Calculated densities of states near the Fermi level of crystals of space group P3m1 that contain carbon

Below are 13 crystals of space group P3m1 that contain carbon with their densities of states near the Fermi level. The values come from PBEsol calculations run in FLEUR. Unlike the other columns, the mean atomic mass needs no calculation. The formula fixes it.

\begin{tabular}{lrr}
\hline
crystal & mean atomic mass (u) & DOS within 0.2 eV of the Fermi level (states/eV per atom) \\
\hline
Si3C & 24.07 & 0.251 \\
NbSi3C4 & 28.15 & 0.324 \\
Ti2MoCN2 & 38.62 & 0.452 \\
Si3Ge2C & 40.25 & 0.138 \\
RuMo3CN3 & 55.37 & 0.628 \\
Nb2Mo2P3C & 60.33 & 0.304 \\
Zr2TaC2N & 66.90 & 0.300 \\
Ta3VCN3 & 80.98 & 0.414 \\
VW3CN3 & 82.06 & 0.412 \\
NbW3CN3 & 87.31 & 0.383 \\
NbWC & 96.25 & 0.357 \\
TaW3CN3 & 98.31 & 0.378 \\
Ge2Pb3C & 129.81 & 0.248 \\
\hline
\end{tabular}

Knowing the density of states near the Fermi level of a crystal here says little about its mean atomic mass. Splitting the table helps here. The 7 crystals that contain nitrogen have a mean density of states near the Fermi level of 0.424 states/eV per atom, the others one of 0.270 states/eV per atom. Si3C and Ge2Pb3C have nearly the same density of states near the Fermi level, 0.251 states/eV per atom and 0.248 states/eV per atom, but clearly different mean atomic masses: 24.07 u and 129.81 u. The density of states near the Fermi level drops steadily along VW3CN3 0.412 states/eV per atom, NbW3CN3 0.383 states/eV per atom, TaW3CN3 0.378 states/eV per atom, where one element moves down its group.

Calculations of this kind do not show whether all of these crystals can be made. Some of them exist only on paper.